Summary of minimum direct gap, effective hole mass and effective electron mass for crystals of space group Pm

This table holds calculated minimum direct gap, effective hole mass and effective electron mass for 7 crystals of space group Pm, obtained with LDA in Quantum ESPRESSO. All structures had first been relaxed with PBEsol. The mean atomic mass was not a calculated result but followed from the formula.

```json
[
  {"crystal": "ZrSi4GeN8", "minimum direct gap (eV)": 2.63, "mean atomic mass (u)": 28, "hole mass (mₑ)": 1.279, "electron mass (mₑ)": 0.784},
  {"crystal": "Si4GePbN8", "minimum direct gap (eV)": 1.61, "mean atomic mass (u)": 36, "hole mass (mₑ)": 1.603, "electron mass (mₑ)": 0.531},
  {"crystal": "Si2GeSnO8", "minimum direct gap (eV)": 2.28, "mean atomic mass (u)": 31, "hole mass (mₑ)": 1.393, "electron mass (mₑ)": 0.342},
  {"crystal": "Zn4SeS3", "minimum direct gap (eV)": 1.64, "mean atomic mass (u)": 55, "hole mass (mₑ)": 0.351, "electron mass (mₑ)": 0.145},
  {"crystal": "Zn4Te3Se", "minimum direct gap (eV)": 0.69, "mean atomic mass (u)": 90, "hole mass (mₑ)": 0.193, "electron mass (mₑ)": 0.084},
  {"crystal": "Cd4SeS3", "minimum direct gap (eV)": 0.67, "mean atomic mass (u)": 78, "hole mass (mₑ)": 0.228, "electron mass (mₑ)": 0.083},
  {"crystal": "AlGa2InAs4", "minimum direct gap (eV)": 0.30, "mean atomic mass (u)": 73, "hole mass (mₑ)": 0.059, "electron mass (mₑ)": 0.025}
]
```

The smallest effective hole mass in the table belonged to AlGa2InAs4 (0.059 mₑ), the largest to Si4GePbN8 (1.603 mₑ). As a tendency, crystals with a larger effective electron mass also showed a larger effective hole mass. ZrSi4GeN8 and Si4GePbN8 went against this. ZrSi4GeN8 had the larger effective electron mass, 0.784 mₑ against 0.531 mₑ, but its effective hole mass, 1.279 mₑ, was smaller than the 1.603 mₑ of Si4GePbN8. Taken as a group, the 3 crystals that contain germanium averaged 1.425 mₑ in effective hole mass, the remaining ones 0.208 mₑ.